Using PBEsol calculations run in Quantum ESPRESSO, the lattice parameter a and elastic constant C11 were determined for 10 crystals with the Heusler structure. The results are shown below.

| crystal | a (Å) | C11 (GPa) |
|---|---|---|
| LiIn2Pd | 6.51 | 101 |
| MnPd2Sb | 6.37 | 140 |
| LiGa2Ir | 6.01 | 159 |
| TaNi2Pb | 6.20 | 203 |
| ZrInNi2 | 6.23 | 212 |
| TiGaNi2 | 5.81 | 218 |
| VInFe2 | 5.88 | 337 |
| VGaFe2 | 5.64 | 413 |
| TaGaRu2 | 6.12 | 433 |
| VAlFe2 | 5.64 | 445 |

At 445 GPa, the elastic constant C11 of VAlFe2 is highest among these crystals, and at 101 GPa, that of LiIn2Pd is lowest. In these crystals, a higher elastic constant C11 generally goes along with a smaller lattice parameter a. Comparing TaGaRu2 with TiGaNi2 shows a departure from the tendency: TaGaRu2 has the higher elastic constant C11 (433 GPa versus 218 GPa) but the larger lattice parameter a (6.12 Å versus 5.81 Å). The same kind of departure appears for ZrInNi2 and LiGa2Ir. The elastic constant C11 is higher for ZrInNi2 than for LiGa2Ir (212 GPa and 159 GPa), and yet the lattice parameter a of ZrInNi2 is larger (6.23 Å, compared with 6.01 Å). For VAlFe2 445 GPa, VGaFe2 413 GPa, VInFe2 337 GPa, each step down the group of the varying element lowers the elastic constant C11.